Below are the density of states near the Fermi level and maximum atomic spin moment of 8 films that contain iron. All values were calculated with vdW-DF-C09 using SIESTA 5.4.2. The crystal structures were relaxed beforehand with PBEsol.

```
crystal          crystal structure                     film  DOS within 0.2 eV of the Fermi level (states/eV per atom)  max. spin moment of an atom (μB)
LaFeSi(100)                 P4/nmm                    4.0 Å                                                        0.4                               1.2
Al5Fe2Ni7(110)                   –  14 Å, Fe at the surface                                                        0.6                               3.0
Fe2O3(10-11)                  R-3c                    7.8 Å                                                        0.7                               2.6
FeGe(10-10)                 P6/mmm                    5.7 Å                                                        0.7                               2.2
FeNi(001)                     C2/m                    8.5 Å                                                        0.9                               3.0
FeMoSi2(001)                  P2_1                    4.7 Å                                                        0.9                               1.8
Mn3Fe3Sn2(0001)                  –   8 Å, Fe at the surface                                                        1.0                               2.1
FeNi3(111)              Cu3Au type                    6.0 Å                                                        1.0                               2.9
```

The mean maximum atomic spin moment is 3.0 μB among the 3 crystals that contain nickel and 2.0 μB among those that don't. Across these crystals, the maximum atomic spin moment does not follow the density of states near the Fermi level in any obvious direction.